The table below lists density of states near the Fermi level and mean nearest-neighbour distance for 13 crystals that contain titanium, calculated with PBE in CP2K. Mean atomic mass comes from the formula alone, not from the calculations.

<table>
<tr><th>crystal</th><th>DOS within 0.2 eV of the Fermi level (states/eV per atom)</th><th>mean atomic mass (u)</th><th>mean nearest-neighbour distance (Å)</th></tr>
<tr><td>TiB2 (P6/mmm)</td><td>0.1</td><td>23.2</td><td>1.9595</td></tr>
<tr><td>TiFeO3 (R-3)</td><td>0.4</td><td>30.3</td><td>1.9333</td></tr>
<tr><td>Ti2NbN3 (Immm)</td><td>0.4</td><td>38.4</td><td>2.1265</td></tr>
<tr><td>Ca2TiTaO6 (P4/mmm)</td><td>0.2</td><td>40.5</td><td>2.1088</td></tr>
<tr><td>Ti3VSi3Ge (Pm)</td><td>0.6</td><td>43.9</td><td>2.4860</td></tr>
<tr><td>ZrTi3Si3Ge (Pm)</td><td>0.3</td><td>49.0</td><td>2.5504</td></tr>
<tr><td>HfTi2N3 (I4/mmm)</td><td>0.4</td><td>52.7</td><td>2.1126</td></tr>
<tr><td>Ti3Al3Ru2 (Pmm2)</td><td>0.8</td><td>53.3</td><td>2.6298</td></tr>
<tr><td>Ti5Nb (Pmm2)</td><td>1.2</td><td>55.4</td><td>2.7180</td></tr>
<tr><td>ZrTi2TaSi4 (Pm)</td><td>0.5</td><td>60.0</td><td>2.5206</td></tr>
<tr><td>Zr2Hf2TiN5 (R-3m)</td><td>0.4</td><td>65.7</td><td>2.2412</td></tr>
<tr><td>NaLaTi2Se6 (P4/mmm)</td><td>0.4</td><td>73.1</td><td>2.6921</td></tr>
<tr><td>TiW4 (C2/m)</td><td>0.6</td><td>156.6</td><td>2.7273</td></tr>
</table>

Mean nearest-neighbour distance ranges from 1.9333 Å for TiFeO3 to 2.7273 Å for TiW4. As a rule, mean nearest-neighbour distance and mean atomic mass go up together here: a larger mean nearest-neighbour distance mostly comes with a higher mean atomic mass. The tendency breaks for ZrTi3Si3Ge and Zr2Hf2TiN5. Although the mean nearest-neighbour distance of ZrTi3Si3Ge (2.5504 Å) is larger than that of Zr2Hf2TiN5 (2.2412 Å), the mean atomic mass of ZrTi3Si3Ge (49.0 u) is lower than that of Zr2Hf2TiN5 (65.7 u).